PBE calculations in VASP 6.6.1 give the substitution energy, maximum gap near the Fermi level and maximum atomic spin moment of the 11 molybdenum-doped crystals listed here.

| crystal | crystal structure | defect | substitution energy (eV) | max. gap near the Fermi level (eV) | max. spin moment of an atom (μB) |
|---|---|---|---|---|---|
| V2ZnO6 | C2 | Mo-doped, cell of 36 atoms | 1.7 | 2.349 | 0.335 |
| LiBiF6 | R-3 | Mo-doped, cell of 32 atoms | −4.2 | 2.435 | 0.274 |
| GaInO3 | R32 | Mo-doped, cell of 40 atoms | 0.7 | 1.573 | 2.260 |
| Ta2O5 | Cmmm | Mo-doped, cell of 28 atoms | 3.6 | 1.427 | 0.782 |
| Ba3SrNb2O9 | P-3m1 | Mo-doped, cell of 30 atoms | 3.0 | 2.069 | 0.687 |
| VO | R-3m | Mo-doped, cell of 32 atoms | 2.8 | 0.271 | 2.141 |
| TaNbO5 | Cm | Mo-doped, cell of 28 atoms | 3.0 | 1.454 | 0.768 |
| Sb2AsPO10 | C2 | Mo-doped, cell of 28 atoms | −1.9 | 2.038 | 0.786 |
| KNbF6 | P4_2/mcm | Mo-doped, cell of 32 atoms | 4.0 | 3.808 | 0.822 |
| Sc2AlInO6 | R3 | Mo-doped, cell of 40 atoms | 0.4 | 2.265 | 2.252 |
| ScAl2InO6 | R3 | Mo-doped, cell of 40 atoms | 6.0 | 2.644 | 2.423 |

Here the maximum gap near the Fermi level says little about the substitution energy. Similar maximum gap near the Fermi level does not mean similar substitution energy: Mo-doped Ba3SrNb2O9 and Mo-doped Sb2AsPO10 have 2.069 eV and 2.038 eV, but 3.0 eV and −1.9 eV. Mo-doped KNbF6 has the largest maximum gap near the Fermi level, 3.808 eV, and Mo-doped VO the smallest, 0.271 eV.

Only neutral defects are considered, and atoms added or removed are exchanged with the pure elements.